**Computed transverse speed of sound, longitudinal speed of sound, lattice parameter a and Poisson's ratio for crystals of space group P3m1 that contain tellurium**

Here you'll find 11 crystals of space group P3m1 that contain tellurium. For each, the transverse speed of sound, longitudinal speed of sound, lattice parameter a and Poisson's ratio were calculated with PBEsol in GPAW. These calculations don't settle whether all of the crystals can be made, and some have so far appeared only on paper.

```
crystal      transverse speed of sound (km/s)  longitudinal speed of sound (km/s)  a (Å)  Poisson's ratio
Ge2SnTe2Se                                2.1                                 3.6   4.17             0.23
Zn3Te2Se                                  2.1                                 3.9   4.19             0.29
MgZn2BeTe4                                2.0                                 3.9   4.24             0.31
Zn2Cd2Te3Se                               1.7                                 3.5   4.34             0.34
Cd2HgTe3                                  1.5                                 3.0   4.59             0.34
MgCd2Te2Se                                1.7                                 3.5   4.47             0.35
ZnHg2Te2S                                 1.5                                 3.1   4.35             0.35
Mg2CdTe2Se                                1.7                                 3.7   4.45             0.35
Mg2TeS                                    2.1                                 4.4   4.28             0.36
CdHg2Te2Se                                1.4                                 2.9   4.51             0.36
BeCd2Te2Se                                1.5                                 3.4   4.26             0.37
```

The largest lattice parameter a in the table belongs to Cd2HgTe3, at 4.59 Å, and the smallest lattice parameter a belongs to Ge2SnTe2Se, at 4.17 Å. In most cases, the crystals with a larger lattice parameter a show a lower transverse speed of sound. MgCd2Te2Se and BeCd2Te2Se go against the trend. With 4.47 Å against 4.26 Å, MgCd2Te2Se has the larger lattice parameter a, yet its transverse speed of sound of 1.7 km/s is higher than the 1.5 km/s of BeCd2Te2Se. For the 6 crystals that contain cadmium, the mean lattice parameter a comes to 4.44 Å. The remaining crystals average 4.25 Å.